The minimum direct gaps of crystals with the wurtzite structure from calculation

For 10 crystals with the wurtzite structure, the minimum direct gaps were computed with VASP using r2SCAN+D3(BJ). The values are collected in the table below. Geometries were taken from an earlier relaxation with PBEsol. Strictly speaking, the mean atomic mass is not an outcome of the calculations but a consequence of the composition given by the formula.

```
crystal,mean atomic mass (u),minimum direct gap (eV)
ZnTe,96.49,2.0
CdO,64.20,0.2
MgSe,51.64,3.3
GaAs,72.32,1.0
AlN,20.49,4.8
ZnS,48.72,2.9
CdSe,95.69,1.1
InAs,94.87,0.2
AlAs,50.95,2.3
MgO,20.15,4.2
```

Along AlAs 2.3 eV, GaAs 1.0 eV, InAs 0.2 eV, where only one element changes as one goes down its group, the minimum direct gap diminishes from each member to the next. Where the mean atomic mass is higher, the minimum direct gap is usually smaller. The tendency is not without exceptions. Thus ZnTe has a higher mean atomic mass than CdO (96.49 u against 64.20 u), yet its minimum direct gap is larger: 2.0 eV compared with 0.2 eV. A mean minimum direct gap of 1.2 eV holds for the 3 crystals that contain arsenic, and one of 2.6 eV for all other entries.